## Calculated values of defect formation energy and gap between filled and empty levels, oxygen interstitials

The following 10 oxygen interstitials were calculated with PBEsol in GPAW. The table gives their defect formation energy and gap between filled and empty levels.

| crystal | crystal structure | defect | defect formation energy (eV) | gap between filled and empty levels (eV) |
|---|---|---|---|---|
| SiO2 | P4_12_12 | O interstitial, cell of 25 atoms | 1.8 | 4.53 |
| BN | wurtzite | O interstitial, cell of 37 atoms | 6.2 | 3.87 |
| C | I4_1/amd | O interstitial, −1% biaxial strain in the (001) plane, cell of 33 atoms | 8.0 | 3.69 |
| NaTi2BiO6 | P4mm | O interstitial, cell of 31 atoms | 0.7 | 2.30 |
| Ta3SbO10 | Pm | O interstitial, cell of 29 atoms | 1.0 | 1.79 |
| CdAs2O6 | P-31m | O interstitial, cell of 28 atoms | 2.2 | 1.02 |
| NiF2 | rutile | O interstitial, cell of 25 atoms | 2.7 | 1.00 |
| Al4Sb3As | P-43m | O interstitial, cell of 33 atoms | -1.8 | 0.82 |
| AlIn2Sb2As | P3m1 | O interstitial, cell of 25 atoms | -2.1 | 0.02 |
| Ge | P6_3/mmc | O interstitial, +1.2% biaxial strain in the (0001) plane, cell of 37 atoms | -1.5 | 0.00 |

Across the table, the O interstitial in SiO2 is at the top end of the gap between filled and empty levels range with 4.53 eV, and the O interstitial in Ge is at the bottom end with 0.00 eV. In general, a higher defect formation energy goes with a larger gap between filled and empty levels in this table. The tendency does not hold for the O interstitial in NiF2 and the O interstitial in NaTi2BiO6. Although the O interstitial in NiF2 has a higher defect formation energy (2.7 eV against 0.7 eV), its gap between filled and empty levels is smaller (1.00 eV against 2.30 eV). The tendency also fails for the O interstitial in C relative to the O interstitial in SiO2. The defect formation energy of the O interstitial in C is higher (8.0 eV compared with 1.8 eV), whereas its gap between filled and empty levels is smaller, with 3.69 eV compared with 4.53 eV. Splitting the table, the 3 crystals that contain arsenic give a mean gap between filled and empty levels of 0.62 eV and the others a mean of 2.45 eV. All defects are neutral. Their energies refer to atoms exchanged with the pure elements.